Computed minimum optical phonon frequency and density across crystals that contain beryllium

This table covers 8 crystals that contain beryllium. Their minimum optical phonon frequency and density come from HSE06 calculations run in the unnamed plane-wave code.

```
crystal               min. optical phonon at Γ (cm⁻¹)  density (g/cm³)
Be2GeSnAs4 (I-4)                                   93             5.05
Be4CdTe5 (I-4m2)                                   43             5.31
Mg3BeTe4 (P-43m)                                   60             4.02
BeO (P4_2/mnm)                                    193             2.94
Be2Si (antifluorite)                              377             2.09
BeCu3O4 (P-43m)                                  −139             5.54
BeCu3Te4 (P-43m)                                   63             6.04
BeCdSi2As4 (I-4)                                   79             4.64
```

Of all entries, BeCu3Te4 reaches the highest density (6.04 g/cm³) and Be2Si the lowest (2.09 g/cm³). As the minimum optical phonon frequency increases, the density mostly decreases. Compare Be2GeSnAs4 with Mg3BeTe4: the minimum optical phonon frequency is 93 cm⁻¹ against 60 cm⁻¹, while the density is 5.05 g/cm³ against 4.02 g/cm³, so Be2GeSnAs4 has the higher density despite the higher minimum optical phonon frequency.

Negative values in the phonon table denote imaginary frequencies. They show that the structure is not stable in this form.